Comparison of crystals of space group P4/mmm by density of states near the Fermi level and Fermi velocity

We calculated the density of states near the Fermi level and Fermi velocity for 9 crystals of space group P4/mmm using optB86b-vdW in VASP 6.6.1, and the results are gathered in the table. Structures were relaxed with PBEsol first, and the properties were then calculated on those fixed structures with a different method. Unlike the other columns, the mean atomic mass comes from the formula alone and needs no calculation.

```
crystal  DOS within 0.2 eV of the Fermi level (states/eV per atom)  mean Fermi velocity (×10⁵ m/s)  mean atomic mass (u)
FeNi                                                          0.65                            4.47                 57.27
TiCuRu2                                                       1.13                            3.35                 78.39
Ti2CuRu                                                       0.97                            2.61                 65.09
Ti2CoCu                                                       1.34                            2.27                 54.55
ZrHfN2                                                        0.31                           10.09                 74.43
MnAl2Fe                                                       0.79                            2.69                 41.19
LiBi                                                          0.32                           13.43                107.96
MgPbBi2                                                       0.50                            9.33                162.37
TiInRu2                                                       0.71                            3.12                 91.21
```

- Crystals with a higher density of states near the Fermi level tend to have a lower Fermi velocity, though the trend has exceptions.
- There are exceptions, TiCuRu2 among them. Its density of states near the Fermi level (1.13 states/eV per atom) is higher than that of MnAl2Fe (0.79 states/eV per atom), while its Fermi velocity (3.35 ×10⁵ m/s) is higher than that of MnAl2Fe (2.69 ×10⁵ m/s).
- The Fermi velocity spans a range from 2.27 ×10⁵ m/s for Ti2CoCu up to 13.43 ×10⁵ m/s for LiBi, which mark the lowest and highest values in the set.